Calculated here with SCAN in VASP: minimum direct gaps of 13 crystals of space group C2/m, one row per crystal. Before these calculations, all crystal structures had been relaxed with PBE. For reference, the mean atomic mass is read off the formula rather than calculated.

```
crystal    mean atomic mass (u)  minimum direct gap (eV)
Y6GaInN8                   51.9                    1.352
LaLuO3                     72.4                    4.519
SiGe4                      63.7                    0.457
GaBiO3                     65.3                    2.005
Mg5Te3Se2                  66.2                    1.372
YAl3N4                     28.2                    2.678
LaNbSn2O6                  56.5                    2.313
Si2Sn                      58.3                    0.855
V2Zn2O7                    31.3                    2.741
LiHf2BiO6                  66.9                    3.407
Sr2ScTaO6                  49.7                    3.896
Zn2As2O7                   35.7                    2.590
LaScO3                     46.4                    4.316
```

Range of minimum direct gap: from 0.457 eV for SiGe4 up to 4.519 eV for LaLuO3. Plotted against each other, minimum direct gap and mean atomic mass scatter without a clear trend in this set.